## Data for hydrogen interstitials: maximum shift of a host atom and defect formation energy

For each of 15 hydrogen interstitials, the table gives the maximum shift of a host atom and defect formation energy as calculated with PET-OMat-S in UPET 0.3.1.

```
crystal   crystal structure                            defect  max. shift of a host atom (Å)  defect formation energy (eV)
Hf8C5                  R-3m  H interstitial, cell of 27 atoms                          0.019                         −0.71
Mg                      fcc  H interstitial, cell of 37 atoms                          0.036                          0.09
ZrSi                   Cmcm  H interstitial, cell of 25 atoms                          0.057                          0.07
HfC               rock salt  H interstitial, cell of 33 atoms                          0.085                          0.69
AlRu              CsCl type  H interstitial, cell of 33 atoms                          0.106                          0.28
Ti2AuPt              P4/mmm  H interstitial, cell of 33 atoms                          0.110                         −0.05
TiH               rock salt  H interstitial, cell of 55 atoms                          0.129                         −0.22
SrIr2           cubic Laves  H interstitial, cell of 25 atoms                          0.135                         −0.14
InAlN2               Pmn2_1  H interstitial, cell of 33 atoms                          0.217                          1.02
BaAgBi             P6_3/mmc  H interstitial, cell of 25 atoms                          0.385                          0.32
Si4GeSn3              P-43m  H interstitial, cell of 33 atoms                          0.471                          0.92
GaAlP2                 P3m1  H interstitial, cell of 37 atoms                          0.544                          1.23
AlP             zinc blende  H interstitial, cell of 55 atoms                          0.557                          1.24
Ga2InP3               I-4m2  H interstitial, cell of 31 atoms                          0.585                          1.04
MgZnSeS                P3m1  H interstitial, cell of 37 atoms                          0.787                          1.35
```

The maximum shift of a host atom is largest for the H interstitial in MgZnSeS and smallest for the H interstitial in Hf8C5, at 0.787 Å and 0.019 Å respectively. Crystals with a larger maximum shift of a host atom tend to have a higher defect formation energy. Counter to this, the H interstitial in TiH combines a larger maximum shift of a host atom than the H interstitial in Mg (0.129 Å against 0.036 Å) with a lower defect formation energy (−0.22 eV against 0.09 eV). The 3 crystals that contain phosphorus have a mean maximum shift of a host atom of 0.562 Å, the remaining ones 0.211 Å.

The defects are neutral. Their energies refer to atoms exchanged with the pure elements.